# Crystals of space group P-6m2, with calculated band gaps

Calculations with PBE+rVV10L in VASP gave the band gaps shown here. The table contains 6 crystals of space group P-6m2. The crystal structures had been relaxed with r2SCAN before these calculations. The mean atomic mass follows directly from the formula of each crystal.

| crystal | mean atomic mass (u) | band gap (eV) |
|---|---|---|
| K3Na3Bi2 | 75.5 | 0.0 |
| K3Au3Bi2 | 140.8 | 0.0 |
| ZnCd5O6 | 60.3 | 0.0 |
| InAlN2 | 42.5 | 0.7 |
| Ca5ZnO6 | 30.1 | 2.3 |
| Mg5ZnO6 | 23.6 | 2.6 |

In most cases, the crystal with the higher mean atomic mass has the smaller band gap. Some pairs break this pattern. A mean band gap of 1.6 eV holds for the 3 crystals that contain oxygen. The remaining crystals give a mean of 0.2 eV.